In this example we computed the elastic constant C11, Young's modulus and Poisson's ratio of 16 crystals that contain selenium. Every calculation used PET-MAD-S 1.6 and was run in UPET.

| crystal | structure | C11 (GPa) | Young's modulus (GPa) | Poisson's ratio |
|---|---|---|---|---|
| Cd3HgTe2Se2 | P3m1 | 58.6 | 34.38 | 0.36 |
| MgAg2GeSe4 | I-4 | 59.2 | 36.30 | 0.37 |
| Cd4TeSe2S | P3m1 | 68.4 | 41.61 | 0.35 |
| CdHg2Se3 | P3m1 | 69.5 | 36.55 | 0.37 |
| Zn4Te3Se | I-42m | 71.1 | 64.22 | 0.28 |
| Zn2HgTe2Se | P3m1 | 74.0 | 52.53 | 0.31 |
| MgZn2CdSe2S2 | P-42m | 78.4 | 63.35 | 0.32 |
| ZnPbSe2 | R-3m | 86.3 | 56.47 | 0.35 |
| InSe | rock salt | 86.7 | 57.57 | 0.32 |
| Ba2CdSe2F2 | P-4m2 | 89.8 | 63.59 | 0.27 |
| MgAl2Se4 | spinel | 92.0 | 82.32 | 0.30 |
| Ge3SeS2 | P-3m1 | 102.8 | 89.55 | 0.24 |
| As3Se2S | P-3m1 | 108.5 | 57.68 | 0.37 |
| ScBSe3 | R-3c | 124.8 | 82.84 | 0.28 |
| Cd3PtTeSe3 | P4/mmm | 136.4 | 73.28 | 0.34 |
| CoPdSeO | R3m | 180.8 | 124.13 | 0.35 |

Of all the crystals, CoPdSeO had the highest Young's modulus (124.13 GPa), while Cd3HgTe2Se2 had the lowest (34.38 GPa). As a rule, a higher elastic constant C11 went along with a higher Young's modulus in this table. The rule was a tendency, and it had exceptions. Not all crystals followed this. Compared with Zn4Te3Se, InSe had a higher elastic constant C11, 86.7 GPa against 71.1 GPa, and still a lower Young's modulus, 57.57 GPa against 64.22 GPa. We found a further exception when we compared Cd3PtTeSe3 with Ge3SeS2. The elastic constant C11 of Cd3PtTeSe3 was higher, at 136.4 GPa against 102.8 GPa, while its Young's modulus was lower, at 73.28 GPa against 89.55 GPa. The 3 crystals that contain mercury had a mean Young's modulus of 41.15 GPa. For the other crystals the mean was 68.69 GPa.